**Point defects in crystals that contain zinc: maximum shift of a host atom, outward shift of the neighbours and maximum gap near the Fermi level**

This entry gives maximum shift of a host atom, outward shift of the neighbours and maximum gap near the Fermi level for 14 point defects in crystals that contain zinc. The values come from PBEsol calculations in the unnamed plane-wave code.

| crystal | crystal structure | defect | max. shift of a host atom (Å) | mean outward shift of neighbours (Å) | max. gap near the Fermi level (eV) |
|---|---|---|---|---|---|
| Zn3Hg2S5 | R3m | Hg-on-Zn antisite (site 2 of 3), cell of 30 atoms | 0.174 | 0.2 | 0.28 |
| Mg2ZnCdO4 | P4/mmm | Cd-on-Zn antisite, cell of 32 atoms | 0.122 | 0.1 | 0.30 |
| Zn7TeSe2S4 | R3m | Zn vacancy (site 4 of 7), cell of 41 atoms | 0.294 | -0.3 | 0.32 |
| Zn3GaInO6 | R3m | O vacancy (site 5 of 6), cell of 32 atoms | 0.277 | -0.1 | 0.55 |
| K4ZnP2 | R-3m | Zn vacancy, +1% biaxial strain in the (0001) plane, cell of 27 atoms | 1.008 | -1.0 | 0.88 |
| Zn3AlInO6 | R3m | O vacancy (site 6 of 6), cell of 32 atoms | 0.253 | -0.1 | 1.02 |
| Mg2Zn3CdO6 | R3 | Mg vacancy (site 2 of 2), cell of 23 atoms | 0.217 | 0.2 | 1.09 |
| Zn3HgS4 | Pm | Zn vacancy (site 3 of 3), +2% biaxial strain in the (010) plane, cell of 31 atoms | 0.165 | 0.0 | 1.11 |
| ZnBe2Cd3Te6 | P1 | Zn-on-Cd antisite (site 1 of 3), cell of 36 atoms | 0.151 | -0.1 | 1.37 |
| MgZn2Te3 | Imm2 | Mg vacancy, cell of 29 atoms | 0.346 | -0.3 | 1.47 |
| Zn2SeS | P3m1 | Zn vacancy (next to 1 S and 3 Se), cell of 35 atoms | 0.192 | -0.2 | 1.54 |
| Zn4SeS3 | P-43m | Se vacancy, cell of 31 atoms | 0.387 | -0.4 | 2.10 |
| Mg3ZnO4 | Pm-3m | Zn-on-Mg antisite, cell of 32 atoms | 0.024 | 0.0 | 2.12 |
| MgZnO2 | R-3m | Mg-on-Zn antisite, −1.5% biaxial strain in the (0001) plane, cell of 28 atoms | 0.022 | 0.0 | 2.83 |

The Zn vacancy in K4ZnP2 has the largest maximum shift of a host atom in the table, 1.008 Å. The Mg-on-Zn antisite in MgZnO2 has the smallest maximum shift of a host atom, 0.022 Å. There is a tendency here. Crystals with a larger maximum shift of a host atom usually have a smaller outward shift of the neighbours. Compare the Mg vacancy in Mg2Zn3CdO6 with the Zn-on-Cd antisite in ZnBe2Cd3Te6. The Mg vacancy in Mg2Zn3CdO6 has the larger maximum shift of a host atom (0.217 Å against 0.151 Å), but its outward shift of the neighbours is larger (0.2 Å against -0.1 Å).